**Volume per atom, Debye temperature and elastic constant C33 of crystals of space group P-6m2**

The table below collects the volume per atom, Debye temperature and elastic constant C33 for 14 crystals of space group P-6m2, computed with PET-OMAD-S in UPET 0.3.1.

| crystal | volume per atom (Å³) | elastic Debye temperature (K) | C33 (GPa) |
|---|---|---|---|
| TiMo3N4 | 9.7 | 763.28 | 669 |
| ZrTiC2 | 11.3 | 740.97 | 408 |
| Ti2NCl | 11.9 | 666.87 | 251 |
| ZrMoC2 | 11.2 | 649.46 | 525 |
| Ta2V2CN3 | 9.7 | 592.46 | 475 |
| Ta2MoN3 | 10.4 | 562.31 | 685 |
| HfVN2 | 9.8 | 560.30 | 524 |
| Mo2BAs | 13.3 | 558.47 | 495 |
| TaW2CN2 | 10.3 | 550.85 | 743 |
| Ti6ZnSn | 16.6 | 429.91 | 205 |
| TiRuWC | 12.4 | 410.25 | 470 |
| Cd3Sn3B2C2 | 17.5 | 274.28 | 129 |
| Cu3AuSn4 | 19.3 | 235.06 | 151 |
| HfTaCu2 | 15.8 | 172.86 | 248 |

Most of the time, the crystal with the higher elastic constant C33 is the one with the smaller volume per atom. Not every pair fits. With 685 GPa, Ta2MoN3 has a higher elastic constant C33 than Ta2V2CN3 (475 GPa), and still its volume per atom of 10.4 Å³ is larger than that of Ta2V2CN3, 9.7 Å³.

Now Ti2NCl and HfTaCu2 are almost equal in elastic constant C33, 251 GPa and 248 GPa, yet their volume per atom differs clearly, 11.9 Å³ against 15.8 Å³. Split the table into the 3 crystals that contain tin and the others, and the mean volume per atom is 17.8 Å³ for the first group and 11.4 Å³ for the second.